Degree of spin polarisation near the Fermi level, density and net spin moment per atom in crystals that contain iron

This table holds degree of spin polarisation near the Fermi level, density and net spin moment per atom of 19 crystals that contain iron. Each value is a PBEsol result from VASP 6.6.1.

| crystal | structure | degree of spin polarisation (%) | density (g/cm³) | net moment per atom (μB) |
|---|---|---|---|---|
| Ti2MnAl2FePd2 | P-4m2 | 26.0 | 7.353 | 0.1 |
| Al2FeB6 | C2/m | 12.9 | 3.988 | 0.2 |
| Sr2FeSeO6 | Fm-3m | 34.2 | 5.713 | 0.4 |
| YFeO3 | cubic perovskite | 68.6 | 6.201 | 0.5 |
| Fe4Si3Pb | R3 | 74.6 | 8.502 | 0.5 |
| Al3FeCo2Ni2 | I4mm | 23.4 | 6.761 | 0.6 |
| FeNiGe | P6_3/mmc | 52.7 | 8.909 | 0.7 |
| FeNi6Pt | Pmm2 | 69.3 | 11.223 | 0.9 |
| Cr3Fe3Sn2 | P-6m2 | 14.6 | 8.592 | 0.9 |
| FeNi7 | Fm-3m | 74.9 | 9.237 | 0.9 |
| FeNi4Pt | P3m1 | 73.2 | 11.610 | 0.9 |
| FePd3 | R-3m | 25.3 | 11.179 | 1.0 |
| ScHfFe4 | F-43m | 19.2 | 9.193 | 1.0 |
| FeNiPt2 | P-6m2 | 58.3 | 15.803 | 1.0 |
| Fe2Co3Cu3 | P-4m2 | 51.2 | 9.078 | 1.3 |
| Fe3Pb2 | R-3m | 0.9 | 11.540 | 1.3 |
| CrFe3 | R-3m | 22.0 | 8.411 | 1.4 |
| FeCo2Ni | C2/m | 72.6 | 9.022 | 1.6 |
| Fe2Co2Pt | R3m | 69.9 | 11.729 | 1.8 |

As a rule, where the density is higher, the net spin moment per atom is larger too. Against the trend, FeNi6Pt has a higher density than CrFe3, 11.223 g/cm³ against 8.411 g/cm³, and a net spin moment per atom that is smaller, 0.9 μB against 1.4 μB.